Computed density and volume per atom for a set of crystals of space group R32 that contain nitrogen

We report the density and volume per atom of 7 crystals of space group R32 that contain nitrogen, calculated at the PBE level with VASP 6.6.1.

```
crystal    density (g/cm³)  volume per atom (Å³)
Ca3MgN2               2.42                  19.7
Si3N2                 2.81                  13.3
Ga3Bi2N3              7.46                  18.6
Au2SiSbN3             6.04                  23.0
V2AlN3                5.36                   8.8
Ca2Si3N3              2.85                  15.0
HfB3N                 7.47                  10.0
```

No clear relationship between the density and the volume per atom emerges from this table. By definition, the density is the ratio of mean atomic mass to volume per atom. When these are given in u and Å³, the conversion factor to g/cm³ is 1.6605.